We begin with a table of 16 crystals that contain platinum and their minimum optical phonon frequency and shear modulus. The values come from calculations with SevenNet-0, carried out in SevenNet 0.13.0.

```
crystal             min. optical phonon at Γ (cm⁻¹)  shear modulus (GPa)
AlPtMo6 (P-4m2)                                  66                   79
PtSnS4 (Imma)                                    40                   15
Ni3PtGe4 (Pmc2_1)                                47                   31
Co2NiPdPt2 (C2/m)                                68                   69
Fe4Ni3Pt (C2/m)                                  80                   50
Cu5Pt (C2/m)                                     70                   45
PtSnSeS3 (Ima2)                                  34                   13
Fe2CoPtB2 (Cm)                                   90                   46
MnCoNiPt (Pmmm)                                  57                   54
NiPt3Si4 (Pm)                                    35                   35
Ba2AuPtAs2 (P-6m2)                               38                   19
Fe2Ni5Pt (Pmmm)                                  82                   54
Nb7Pt6 (R-3m)                                    33                   24
Mn5Pd3Pt2 (P2/m)                                 57                   36
Co3PtSiGe (Pm)                                   45                   34
Fe2NiPt (P3m1)                                   60                   45
```

There is a tendency in the table for the minimum optical phonon frequency to be higher where the shear modulus is higher. The tendency is not without exceptions. Compare AlPtMo6 with Fe2CoPtB2: the shear modulus of AlPtMo6, 79 GPa, is higher than the 46 GPa of Fe2CoPtB2, and yet the minimum optical phonon frequency of AlPtMo6, 66 cm⁻¹, is lower than that of Fe2CoPtB2, 90 cm⁻¹. The same kind of exception appears for MnCoNiPt and Cu5Pt. Although the shear modulus of MnCoNiPt (54 GPa) is higher than that of Cu5Pt (45 GPa), the minimum optical phonon frequency of MnCoNiPt (57 cm⁻¹) is lower than that of Cu5Pt (70 cm⁻¹).

These results do not establish that each crystal can be made. A few of them exist only as entries on paper.